**Defect formation energy and outward shift of the neighbours of point defects in crystals that contain selenium, calculated values**

The table below lists the defect formation energy and outward shift of the neighbours of 16 point defects in crystals that contain selenium. I calculated all values with rev-vdW-DF2 in VASP 6.6.1.

| crystal | crystal structure | defect | defect formation energy (eV) | mean outward shift of neighbours (Å) |
|---|---|---|---|---|
| Mo2SeS3 | P3m1 | Mo-on-S antisite (site 3 of 3), cell of 24 atoms | 5.31 | −0.07 |
| WMoSe4 | Pmmn | Mo-on-W antisite, cell of 24 atoms | −0.39 | 0.00 |
| GeSb2Te2Se2 | R3m | Sb-on-Te antisite (6-fold site), cell of 28 atoms | −0.48 | −0.05 |
| WMoTe3Se | P3m1 | Se-on-Mo antisite, cell of 24 atoms | 4.00 | 0.17 |
| TaWSe3S | P3m1 | S vacancy, cell of 23 atoms | 3.34 | 0.20 |
| WMoSe3S | P3m1 | W vacancy, cell of 23 atoms | 4.59 | −0.04 |
| W2TeSe3 | P3m1 | Se vacancy (site 3 of 6), cell of 35 atoms | 3.35 | −0.07 |
| WMoSe2S2 | P3m1 | Mo vacancy, cell of 23 atoms | 5.62 | −0.03 |
| GeSb2Se4 | R3m | Se vacancy (next to 3 Ge), cell of 27 atoms | 2.00 | 0.15 |
| Mo2TeSe2S | P3m1 | Mo vacancy (next to 3 S and 3 Se), cell of 23 atoms | 5.50 | 0.01 |
| WMoTeSe3 | P3m1 | Se-on-W antisite, cell of 24 atoms | 3.51 | 0.20 |
| GeBiSbSe4 | R3m | Bi vacancy, cell of 27 atoms | 2.01 | 0.00 |
| Ta2PdSe6 | C2/m | Pd-on-Ta antisite, cell of 27 atoms | 3.07 | 0.05 |
| Ga4SeS3 | P3m1 | Ga-on-Se antisite, −0.8% biaxial strain in the (0001) plane, cell of 32 atoms | 2.73 | −0.09 |
| InSe | P6_3/mmc | Se vacancy, cell of 31 atoms | 2.21 | −0.25 |
| WTeSe | P3m1 | Te-on-Se antisite (site 3 of 4), cell of 36 atoms | 0.70 | 0.11 |

- In this table the Mo vacancy in WMoSe2S2 has the highest defect formation energy, 5.62 eV, and the Sb-on-Te antisite in GeSb2Te2Se2 the lowest, −0.48 eV.
- The defect formation energy and the outward shift of the neighbours do not appear to be related in any clear way here.
- Nearly the same defect formation energy does not mean the same outward shift of the neighbours here: the S vacancy in TaWSe3S has 3.34 eV and 0.20 Å, the Se vacancy in W2TeSe3 has 3.35 eV and −0.07 Å.

The defect energies are for neutral defects, with atoms exchanged with the pure elements.